Using UPET 0.3.1 at the PET-MAD-S 1.6 level, I obtained the distance to the site's neighbours and change in volume per atom for 6 point defects in crystals that contain zinc, as tabulated below.

| crystal | crystal structure | defect | mean distance to neighbours (Å) | change in volume (%) |
|---|---|---|---|---|
| ZnCuO2 | R3m | 14.3% In | 2.066 | 2.6 |
| ZnSnAsP | Pmm2 | Al-doped, cell of 32 atoms | 2.439 | 0.5 |
| Zn4HgTe5 | I-4 | Ga-doped, cell of 40 atoms | 2.677 | -0.6 |
| ZnCdSn2As4 | I-4 | In-doped, cell of 40 atoms | 2.654 | 1.5 |
| ZnHg3Te4 | P-43m | Sb-doped, cell of 32 atoms | 2.686 | -0.2 |
| Mg3Zn5O8 | Pm | 20% Ga | 1.922 | 1.1 |

I find the largest change in volume per atom for ZnCuO2 with 14.3% In and the smallest for Ga-doped Zn4HgTe5, at 2.6 % and -0.6 % respectively. As a rule, though not without exceptions, the crystals with a larger change in volume per atom are those whose distance to the site's neighbours is smaller. An exception: ZnCuO2 with 14.3% In has a larger change in volume per atom than Mg3Zn5O8 with 20% Ga (2.6 % against 1.1 %), yet its distance to the site's neighbours of 2.066 Å is larger than the 1.922 Å of Mg3Zn5O8 with 20% Ga.